## Table of band gap and density for crystals of space group Cm that contain tellurium

Each of the 14 crystals of space group Cm that contain tellurium in the table has its band gap and density listed, as calculated with LDA in VASP 6.6.1.

| crystal | band gap (eV) | density (g/cm³) |
|---|---|---|
| Cd6Te3SeS2 | 0.4 | 5.756 |
| Zn5CdTeSe3S2 | 0.6 | 5.374 |
| Ge2Sb2Te5 | 0.0 | 6.456 |
| Zn5CdTe2Se3S | 0.8 | 5.602 |
| Bi2Sb2Te2Se3S | 0.4 | 7.120 |
| ZnCd2Hg3Te6 | 0.0 | 7.110 |
| Mg2ZnHg3Te6 | 0.4 | 6.402 |
| Be6Te5Se | 1.8 | 5.151 |
| Zn7Te5SeS | 1.0 | 5.741 |
| Hg7Te5S2 | 0.0 | 8.107 |
| Zn6Te3SeS2 | 1.0 | 5.488 |
| Hg6Te3SeS2 | 0.0 | 8.100 |
| ZnCd3Te4 | 0.7 | 6.004 |
| GeSnTe2 | 0.2 | 6.646 |

The band gap and the density tend to move in opposite directions: a larger band gap usually comes with a lower density. Bi2Sb2Te2Se3S and Ge2Sb2Te5 go against this. The band gap is 0.4 eV for Bi2Sb2Te2Se3S and 0.0 eV for Ge2Sb2Te5, while the density is 7.120 g/cm³ for Bi2Sb2Te2Se3S and 6.456 g/cm³ for Ge2Sb2Te5, so Bi2Sb2Te2Se3S has the higher density despite its larger band gap.

Another case that does not fit is Zn7Te5SeS compared with Zn5CdTeSe3S2. With 1.0 eV, Zn7Te5SeS has a larger band gap than Zn5CdTeSe3S2 with 0.6 eV, and still the density of Zn7Te5SeS (5.741 g/cm³) is higher than that of Zn5CdTeSe3S2 (5.374 g/cm³). Of the crystals in the table, 4 contain mercury. Their mean density is 7.430 g/cm³, and that of the others is 5.934 g/cm³.

Volumes from LDA are usually a little smaller than measured, so the densities are a little high.